**A computational survey of band gap and effective electron mass in crystals that contain tellurium**

Calculated values of the band gap and effective electron mass are presented for 11 crystals that contain tellurium. The calculations were carried out with GPAW at the PBE level. Prior to these calculations, all structures were relaxed using PBEsol. The mean atomic mass is not a calculated quantity but follows directly from the chemical formula.

| crystal | structure | band gap (eV) | mean atomic mass (u) | electron mass (mₑ) |
|---|---|---|---|---|
| Zn2BeHgTe2Se2 | Pmm2 | 0.42 | 94.2 | 0.082 |
| WTeO6 | P4mm | 0.47 | 50.9 | 0.250 |
| AlGaIn2Te6 | P1 | 0.62 | 109.2 | 0.155 |
| Zn3Cd3Te5S | Cm | 0.70 | 100.3 | 0.090 |
| CsRbTeSe4 | Cm | 0.88 | 94.6 | 0.425 |
| Zn4Be2Te2Se3S | Cm | 1.06 | 67.0 | 0.172 |
| MgCd2Te3 | Imm2 | 1.30 | 105.3 | 0.109 |
| BaTe | rock salt | 1.49 | 132.5 | 0.368 |
| Y3CuTeSeS3 | P-6 | 1.67 | 70.3 | 0.995 |
| LiLaTe2O8 | I-4 | 2.20 | 44.1 | 0.489 |
| K2TeO3 | P-3 | 3.52 | 42.3 | 1.166 |

On the whole, the data show a positive tendency, with a larger effective electron mass mostly found alongside a larger band gap. MgCd2Te3 and WTeO6 run counter to this tendency. The band gap of MgCd2Te3 (1.30 eV) exceeds that of WTeO6 (0.47 eV), whereas the effective electron mass of MgCd2Te3 (0.109 mₑ) is smaller than that of WTeO6 (0.250 mₑ).